# Crystals of two elements: calculated mean nearest-neighbour distance, Drude plasma energy and density

For 7 crystals of two elements, we calculated the mean nearest-neighbour distance, Drude plasma energy and density using PBE as implemented in VASP, and the results are collected here. The mean atomic mass is not a calculated result but follows directly from the formula.

```json
[
  {"crystal": "KNa (CsCl type)", "mean nearest-neighbour distance (Å)": 4.1156, "Drude plasma energy (eV)": 3.96, "mean atomic mass (u)": 31.0, "density (g/cm³)": 0.96},
  {"crystal": "ScH2 (fluorite)", "mean nearest-neighbour distance (Å)": 2.0690, "Drude plasma energy (eV)": 4.64, "mean atomic mass (u)": 15.7, "density (g/cm³)": 2.86},
  {"crystal": "CuPd (P4/mmm)", "mean nearest-neighbour distance (Å)": 2.5960, "Drude plasma energy (eV)": 5.75, "mean atomic mass (u)": 85.0, "density (g/cm³)": 10.32},
  {"crystal": "Ni2Ge3 (P-3m1)", "mean nearest-neighbour distance (Å)": 2.5094, "Drude plasma energy (eV)": 6.47, "mean atomic mass (u)": 67.1, "density (g/cm³)": 7.37},
  {"crystal": "NiRu5 (P-6m2)", "mean nearest-neighbour distance (Å)": 2.6122, "Drude plasma energy (eV)": 6.86, "mean atomic mass (u)": 94.0, "density (g/cm³)": 11.66},
  {"crystal": "IrMo (R-3m)", "mean nearest-neighbour distance (Å)": 2.7601, "Drude plasma energy (eV)": 8.19, "mean atomic mass (u)": 144.1, "density (g/cm³)": 15.89},
  {"crystal": "InSb (CsCl type)", "mean nearest-neighbour distance (Å)": 3.2955, "Drude plasma energy (eV)": 9.26, "mean atomic mass (u)": 118.3, "density (g/cm³)": 7.13}
]
```

The Drude plasma energy and the mean atomic mass broadly rise together: where the Drude plasma energy is higher, the mean atomic mass is mostly higher. The trend does not hold for ScH2 and KNa. Although ScH2 has the higher Drude plasma energy (4.64 eV versus 3.96 eV), its mean atomic mass of 15.7 u is lower than the 31.0 u of KNa. In this set, the Drude plasma energy spans 3.96 eV (KNa) to 9.26 eV (InSb).